# Band gap, Debye temperature, longitudinal speed of sound and mean nearest-neighbour distance, computed for crystals of four elements

We calculated band gap, Debye temperature, longitudinal speed of sound and mean nearest-neighbour distance for 10 crystals of four elements with PBE, using VASP, and put the results in the table below.

```
crystal      structure  band gap (eV)  elastic Debye temperature (K)  longitudinal speed of sound (km/s)  mean nearest-neighbour distance (Å)
Na2TaNbO6         P4/m          1.935                          620.7                                 7.0                                2.104
Sc2AlBiO6          R-3          2.862                          505.7                                 6.5                                2.024
MgGeSn2O6           R3          1.909                          412.6                                 5.7                                2.095
TaNbTeC           Imm2          0.000                          381.1                                 5.1                                2.446
LaScSb2O6          R3m          3.386                          242.2                                 4.3                                2.048
K2NaAlAs2         Ibam          1.022                          248.1                                 3.9                                2.894
LaZnSbO         P4/nmm          0.000                          202.7                                 3.6                                2.580
KAgSnF6          F-43m          1.672                          187.5                                 3.6                                2.183
Ba2ZnHgO4       P4/mmm          0.000                          230.0                                 3.5                                2.196
Zn2Hg3Te4Se         Cm          0.000                          160.6                                 3.0                                2.688
```

The highest longitudinal speed of sound in the table belongs to Na2TaNbO6, at 7.0 km/s, and the lowest to Zn2Hg3Te4Se, at 3.0 km/s. Roughly speaking, crystals with a higher longitudinal speed of sound tend to have a higher Debye temperature too. One exception is KAgSnF6 against Ba2ZnHgO4: KAgSnF6 has the higher longitudinal speed of sound (3.6 km/s versus 3.5 km/s), but its Debye temperature is lower, 187.5 K versus 230.0 K. Measured band gaps are usually larger than those calculated with PBE.